### Calculated net spin moments per atom: crystals that contain cobalt

Calculated net spin moments per atom of 17 crystals that contain cobalt are given below. Method: vdW-DF-cx. Program: SIESTA. Before these calculations, all structures had been relaxed with PBEsol. Mean atomic mass: from the formula, not from the calculations.

```
crystal	mean atomic mass (u)	net moment per atom (μB)
CoO (R-3m)	37.5	0.000
Mn2CoNiP2 (P2_1/m)	48.2	0.837
Fe2Co6NiSi3 (I4/mmm)	50.7	0.987
CrFeCoNi (Pmm2)	56.4	0.592
Co3NiGe2 (Pm)	63.5	0.186
ZnCo2Ge (Heusler)	64.0	0.027
Co6Ru (Cmcm)	65.0	1.184
CoNiCuRu (F-43m)	70.6	0.893
GaCoCuRu (P4mm)	73.3	0.362
NbCo (CsCl type)	75.9	0.000
Co6Ir (Cmcm)	78.0	1.396
CoRu (R-3m)	80.0	0.192
TiNbCo8W2 (P3m1)	81.7	0.101
CoAg (P3m1)	83.4	0.816
InCo (CsCl type)	86.9	0.087
FeCo2Pd5 (Pm)	88.2	1.027
Co2CuAg3Sn2 (P-4m2)	92.8	0.177
```

In this table, mean atomic mass does not follow net spin moment per atom in any clear way. Mean net spin moment per atom: 0.869 μB for the 3 crystals that contain iron, 0.447 μB for the rest.